This page collects 6 crystals that contain sulfur together with their volume per atom and effective hole mass, which we calculated with PBE+D3(BJ)-ATM using the unnamed code. The mean atomic mass is not a result of the calculations but follows directly from the chemical formula.

| crystal | volume per atom (Å³) | hole mass (mₑ) | mean atomic mass (u) |
|---|---|---|---|
| In2SeS (P-3m1) | 28.1 | 0.19 | 85.17 |
| ScBiS2O (P4/nmm) | 19.9 | 0.20 | 66.81 |
| LuBiS2O (P4/nmm) | 20.8 | 0.20 | 92.81 |
| NbCu3Se3S (R3m) | 21.4 | 0.58 | 69.06 |
| AlGaIn2S6 (P-6m2) | 20.8 | 0.84 | 51.87 |
| NaLiS2 (P3m1) | 18.6 | 1.44 | 23.51 |

NaLiS2 shows the largest effective hole mass in this set, 1.44 mₑ, and In2SeS the smallest, 0.19 mₑ. Sorting the table by mean atomic mass shows the effective hole mass mostly falling, so crystals with a higher mean atomic mass usually have a smaller effective hole mass. LuBiS2O and In2SeS break the pattern: LuBiS2O has the higher mean atomic mass of the two (92.81 u versus 85.17 u), and still its effective hole mass (0.20 mₑ) is larger than that of In2SeS (0.19 mₑ).